# Results for crystals with the Heusler structure: Young's modulus, elastic constant C11, lattice parameter a and maximum zone-centre phonon frequency without LO shift

Below are 19 crystals with the Heusler structure with their Young's modulus, elastic constant C11, lattice parameter a and maximum zone-centre phonon frequency without LO shift. All values come from PBEsol calculations run in VASP 6.6.1.

| crystal | Young's modulus (GPa) | C11 (GPa) | a (Å) | max. phonon at Γ, no LO shift (cm⁻¹) |
|---|---|---|---|---|
| Ac2ZnPb | 42 | 58.8 | 7.9718 | 91 |
| KNa2P | 38 | 42.0 | 7.1628 | 168 |
| Mg2AgSb | 58 | 91.2 | 6.9431 | 196 |
| LiPdSn2 | 40 | 96.5 | 6.6774 | 269 |
| Mg2AuAs | 90 | 135.9 | 6.6389 | 226 |
| HfZnAu2 | 66 | 168.2 | 6.4879 | 130 |
| AgAuPd2 | 92 | 171.8 | 6.3089 | 185 |
| ZrInNi2 | 161 | 212.7 | 6.2314 | 202 |
| Ti2PtMo | 251 | 377.1 | 6.2101 | 268 |
| Li2TiAl | 117 | 96.0 | 6.1407 | 473 |
| TaGaRu2 | 333 | 431.9 | 6.1280 | 245 |
| MgInNi2 | 116 | 140.6 | 6.0992 | 288 |
| ScZn2Ni | 77 | 124.0 | 6.0956 | 288 |
| TaGaCu2 | 79 | 188.4 | 6.0263 | 190 |
| ScGaNi2 | 145 | 193.1 | 5.9627 | 278 |
| TiFe2Sn | 295 | 361.5 | 5.9586 | 272 |
| LiZn2Ru | 115 | 144.3 | 5.9361 | 412 |
| LiNi2Sn | 84 | 131.8 | 5.9187 | 411 |
| MgNi2Ge | 123 | 172.8 | 5.8347 | 331 |

The maximum zone-centre phonon frequency without LO shift mostly runs against the lattice parameter a. A crystal whose lattice parameter a is larger usually has a lower maximum zone-centre phonon frequency without LO shift. LiPdSn2 and TaGaCu2 break the pattern. LiPdSn2 has the larger lattice parameter a, 6.6774 Å to 6.0263 Å, but its maximum zone-centre phonon frequency without LO shift is higher, 269 cm⁻¹ to 190 cm⁻¹. The highest maximum zone-centre phonon frequency without LO shift in the table belongs to Li2TiAl (473 cm⁻¹), the lowest to Ac2ZnPb (91 cm⁻¹). Li2TiAl and TaGaRu2 are almost equal in lattice parameter a, 6.1407 Å and 6.1280 Å, while the maximum zone-centre phonon frequency without LO shift is 473 cm⁻¹ for Li2TiAl and 245 cm⁻¹ for TaGaRu2.